The density, band gap and mean nearest-neighbour distance of crystals that contain rubidium

Using CP2K 2026.2 with PBE+D4, the density, band gap and mean nearest-neighbour distance were calculated for 9 crystals that contain rubidium, and the results are gathered in the table. The mean atomic mass is included for reference. It follows from the formula and is not an outcome of the calculations.

```
crystal             density (g/cm³)  band gap (eV)  mean atomic mass (u)  mean nearest-neighbour distance (Å)
Rb3As (P6_3/mmc)              3.065           0.00                  82.8                                3.571
RbKBr2 (P4/mmm)               2.998           4.24                  71.1                                3.402
Rb2IBr (P4/mmm)               3.953           3.22                  94.4                                3.693
Rb2CuSbBr6 (P-3m1)            4.300           1.16                  83.6                                2.960
Rb2MgZnF6 (P4/mmm)            4.315           4.41                  37.5                                2.247
RbF (rock salt)               3.701           5.50                  52.2                                2.862
RbKMg2F6 (Fm-3m)              3.446           6.83                  28.7                                2.223
RbLaAl2As2 (Pm)               3.637           0.20                  71.4                                2.783
RbNaBr2 (P4/mmm)              3.094           3.61                  67.1                                3.299
```

At one end of the range sits Rb2IBr, with a mean nearest-neighbour distance of 3.693 Å. At the other end is RbKMg2F6, with 2.223 Å. The mean atomic mass and the mean nearest-neighbour distance tend to rise together, with a higher mean atomic mass generally accompanied by a larger mean nearest-neighbour distance. Not every crystal follows this pattern. Compare Rb2CuSbBr6 and RbKBr2, whose mean atomic mass values are 83.6 u and 71.1 u, respectively. Although the mean atomic mass of Rb2CuSbBr6 is higher, its mean nearest-neighbour distance (2.960 Å) is smaller than that of RbKBr2 (3.402 Å).